**Band gap, mean nearest-neighbour distance and density of crystals of space group P4_2/nmc from calculation**

For 10 crystals of space group P4_2/nmc, the band gap, mean nearest-neighbour distance and density given in the table were obtained from r2SCAN calculations performed with the unnamed plane-wave code. The mean atomic mass given in the table follows from the composition alone and does not depend on the calculations.

| crystal | mean atomic mass (u) | band gap (eV) | mean nearest-neighbour distance (Å) | density (g/cm³) |
|---|---|---|---|---|
| Nb4O5 | 50.2 | 0.00 | 2.0950 | 7.0 |
| TiO2 | 26.6 | 2.94 | 1.8846 | 4.5 |
| ZrSe2 | 83.1 | 0.76 | 2.6805 | 5.7 |
| SnO2 | 50.2 | 1.70 | 2.0184 | 7.3 |
| HfO2 | 70.2 | 5.27 | 2.0589 | 10.5 |
| HfSe2 | 112.1 | 0.50 | 2.6508 | 7.8 |
| Zn3Sb2 | 87.9 | 0.00 | 2.6298 | 5.9 |
| TiS2 | 37.3 | 0.23 | 2.4002 | 3.4 |
| Zn3P2 | 51.6 | 0.68 | 2.3448 | 4.7 |
| HfS2 | 80.9 | 1.05 | 2.5159 | 6.6 |

The mean nearest-neighbour distance and the mean atomic mass tend to increase together, so that crystals whose mean nearest-neighbour distance is larger mostly show a higher mean atomic mass. For TiS2 and HfO2 the tendency does not hold. With 2.4002 Å, the mean nearest-neighbour distance of TiS2 is larger than the 2.0589 Å of HfO2, yet its mean atomic mass, 37.3 u, is lower than 70.2 u. In the series HfO2 2.0589 Å, HfS2 2.5159 Å, HfSe2 2.6508 Å, in which a single element is replaced by the next one down its group, the mean nearest-neighbour distance increases at each step. The mean nearest-neighbour distance is largest for ZrSe2 (2.6805 Å) and smallest for TiO2 (1.8846 Å).